# Volume per atom and Debye temperature across crystals of four elements

The table below lists 16 crystals of four elements with their volume per atom and Debye temperature, all calculated with PET-MAD-S 1.6+D3(BJ) in UPET 0.3.1.

```
crystal	structure	volume per atom (Å³)	elastic Debye temperature (K)
Mg4TeSeS2	Pm	25.61	274.85
AlIn2As2P	Cm	25.17	290.32
Al3In3As2P4	Cm	23.47	341.43
ZrHfSn2S8	C2/m	23.11	286.24
Zn2Cd2SeS3	R3m	22.84	246.71
Ga5SbAs2P2	R3m	22.52	332.14
Zn2GeSe2S2	P-42m	22.36	285.06
AlGaInP3	P3m1	21.79	387.43
Be3HgSe2S2	Pmm2	18.01	349.05
Be3CdSeS3	P3m1	17.27	425.91
LiMoBiO6	Imma	15.67	488.33
Al3GaP2N2	Cmc2_1	14.75	628.71
SiSn2PbO8	Cmmm	11.27	547.65
Sc3Al2InN6	Cm	10.49	740.93
SiGeSn2O8	Cmmm	10.20	690.03
TiSi4GeN8	F-43m	8.86	992.89
```

TiSi4GeN8 has the highest Debye temperature in the table at 992.89 K, and Zn2Cd2SeS3 the lowest Debye temperature at 246.71 K. The Debye temperature and the volume per atom tend to move in opposite directions in this table. An exception to this is Al3In3As2P4 compared with Zn2GeSe2S2. Its Debye temperature is higher (341.43 K against 285.06 K), and still its volume per atom (23.47 Å³) is larger than that of Zn2GeSe2S2 (22.36 Å³). AlIn2As2P and Zn2Cd2SeS3 are another exception: AlIn2As2P has the higher Debye temperature (290.32 K against 246.71 K), yet its volume per atom is larger, at 25.17 Å³ compared with 22.84 Å³ for Zn2Cd2SeS3. Averaged over the 3 entries that contain nitrogen, the Debye temperature is 787.51 K. The remaining crystals average 380.40 K.